The band gaps shown here were calculated for 6 crystals of space group Pmc2_1 with VASP at the G0W0@PBE level. Structure relaxation had been done beforehand with PBEsol. The mean atomic mass needs no calculation, since it follows from each formula.

```
crystal  band gap (eV)  mean atomic mass (u)
AlGaPN             1.7                 35.42
Ga2PN              0.9                 46.11
ScBN2              2.6                 20.95
GaAlP2             2.1                 39.66
GePbSeS            0.9                 97.72
GaAlAs2            1.8                 61.64
```

Most crystals with a higher mean atomic mass have a smaller band gap, with some exceptions. GaAlP2 and AlGaPN go against this. GaAlP2 has the higher mean atomic mass (39.66 u against 35.42 u), yet its band gap, 2.1 eV, is larger than that of AlGaPN, 1.7 eV.